# Crystals of space group Cmcm that contain oxygen: calculated minimum direct gaps

We compute the minimum direct gaps of 11 crystals of space group Cmcm that contain oxygen with HSE06@PBE, using GPAW, and collect the results in the table below. The crystal structures come from a prior relaxation with r2SCAN. We derive the mean atomic mass from each formula, independently of the calculations.

| crystal | minimum direct gap (eV) | mean atomic mass (u) |
|---|---|---|
| PbZrO3 | 3.13 | 69.28 |
| Te6Br2O11 | 3.65 | 57.97 |
| BaWO4 | 3.82 | 64.19 |
| BaZr2SnO6 | 4.00 | 53.45 |
| Hf3N2O3 | 4.89 | 76.44 |
| RbHO | 4.97 | 34.16 |
| BiPO4 | 5.45 | 50.66 |
| Na2SeO4 | 5.66 | 26.99 |
| Y2HfO5 | 5.98 | 54.54 |
| K2TeOF4 | 6.64 | 37.22 |
| BaSO4 | 7.61 | 38.90 |

The minimum direct gap ranges from 3.13 eV for PbZrO3 to 7.61 eV for BaSO4. A higher mean atomic mass mostly goes with a smaller minimum direct gap in this set. Compared with Te6Br2O11, Hf3N2O3 has a higher mean atomic mass (76.44 u against 57.97 u), yet a larger minimum direct gap (4.89 eV against 3.65 eV), contrary to the trend. We find a further counterexample in Y2HfO5 and RbHO. With 54.54 u, Y2HfO5 has the higher mean atomic mass, while RbHO reaches 34.16 u. The minimum direct gap of Y2HfO5, however, is larger, at 5.98 eV compared with 4.97 eV for RbHO.